**Band gaps for a set of crystals that contain cadmium**

For 10 crystals that contain cadmium, the band gaps were calculated with r2SCAN+D3(BJ), using VASP 6.6.1. The values are collected below. All structures used here come from an earlier relaxation with PBE+D3(BJ). The mean atomic mass needs no calculation of the crystal. It is fixed by the chemical formula.

| crystal | structure | mean atomic mass (u) | band gap (eV) |
|---|---|---|---|
| CdHg3Cl8 | P-42m | 83.1 | 2.2 |
| Cd2I3Cl | R-3m | 106.8 | 2.3 |
| CdGeI6 | P312 | 118.3 | 0.0 |
| CaCdF4 | P4/nmm | 38.1 | 2.9 |
| CdCl2 | P-4m2 | 61.1 | 3.5 |
| CdHg3I8 | P-42m | 144.1 | 1.6 |
| Cd2PCl | P3m1 | 72.8 | 0.0 |
| AlInCdS4 | R3m | 54.6 | 1.4 |
| CdHg3Br8 | P-42m | 112.8 | 1.9 |
| CdSiN2 | P-6m2 | 42.1 | 0.0 |

Replacing one element by the next heavier one of its group lowers the band gap each time: CdHg3Cl8 2.2 eV, CdHg3Br8 1.9 eV, CdHg3I8 1.6 eV. In this table the mean atomic mass and the band gap show no clear relation.